The table lists the ionisation energy, electron affinity and minimum direct gap of 12 films with (001) faces, all calculated with PBEsol in CP2K.

```json
[
  {"crystal": "PbS(001)", "crystal structure": "rock salt", "film": "12.0 Å", "ionisation energy (eV)": 4.478, "electron affinity (eV)": 3.32, "minimum direct gap (eV)": 1.16},
  {"crystal": "Ca3In2As4(001)", "crystal structure": "Pnnm", "film": "4.3 Å", "ionisation energy (eV)": 4.369, "electron affinity (eV)": 3.41, "minimum direct gap (eV)": 0.96},
  {"crystal": "TaCuS3(001)", "crystal structure": "Pnma", "film": "17.5 Å", "ionisation energy (eV)": 5.620, "electron affinity (eV)": 5.32, "minimum direct gap (eV)": 0.30},
  {"crystal": "NaF(001)", "crystal structure": "rock salt", "film": "7.0 Å", "ionisation energy (eV)": 6.717, "electron affinity (eV)": 1.01, "minimum direct gap (eV)": 5.71},
  {"crystal": "ZrGeO4(001)", "crystal structure": "I4_1/a", "film": "5.3 Å", "ionisation energy (eV)": 7.435, "electron affinity (eV)": 3.95, "minimum direct gap (eV)": 3.58},
  {"crystal": "SnO2(001)", "crystal structure": "rutile", "film": "6.4 Å", "ionisation energy (eV)": 6.810, "electron affinity (eV)": 6.21, "minimum direct gap (eV)": 0.60},
  {"crystal": "ScTaO4(001)", "crystal structure": "P2/c", "film": "10.2 Å", "ionisation energy (eV)": 6.852, "electron affinity (eV)": 3.54, "minimum direct gap (eV)": 3.32},
  {"crystal": "La5Bi5S2O18(001)", "crystal structure": "–", "film": "10 Å, S at the surface", "ionisation energy (eV)": 5.715, "electron affinity (eV)": 5.52, "minimum direct gap (eV)": 0.20},
  {"crystal": "Ba2HfO4(001)", "crystal structure": "I4/mmm", "film": "20.0 Å", "ionisation energy (eV)": 3.760, "electron affinity (eV)": 0.56, "minimum direct gap (eV)": 3.35},
  {"crystal": "LaTaO4(001)", "crystal structure": "P2_1/c", "film": "7.6 Å", "ionisation energy (eV)": 5.704, "electron affinity (eV)": 1.67, "minimum direct gap (eV)": 4.08},
  {"crystal": "LiInO2(001)", "crystal structure": "I4_1/amd", "film": "4.6 Å", "ionisation energy (eV)": 5.352, "electron affinity (eV)": 4.69, "minimum direct gap (eV)": 1.04},
  {"crystal": "RuTe2(001)", "crystal structure": "Pa-3", "film": "9.6 Å", "ionisation energy (eV)": 4.912, "electron affinity (eV)": 4.55, "minimum direct gap (eV)": 0.38}
]
```

The largest minimum direct gap belongs to NaF(001) (5.71 eV), the smallest minimum direct gap to La5Bi5S2O18(001) (0.20 eV). The electron affinity and the minimum direct gap tend to move in opposite directions: a larger electron affinity usually comes with a smaller minimum direct gap. Compare ZrGeO4(001) with PbS(001): a larger electron affinity for ZrGeO4(001) (3.95 eV against 3.32 eV) comes with a larger minimum direct gap (3.58 eV against 1.16 eV). The trend also fails for SnO2(001) relative to TaCuS3(001). Although its electron affinity is larger (6.21 eV versus 5.32 eV), SnO2(001) has a minimum direct gap of 0.60 eV, which is larger than the 0.30 eV of TaCuS3(001). For the minimum direct gap, the mean is 0.55 eV over the 3 crystals that contain sulfur and 2.56 eV over all others.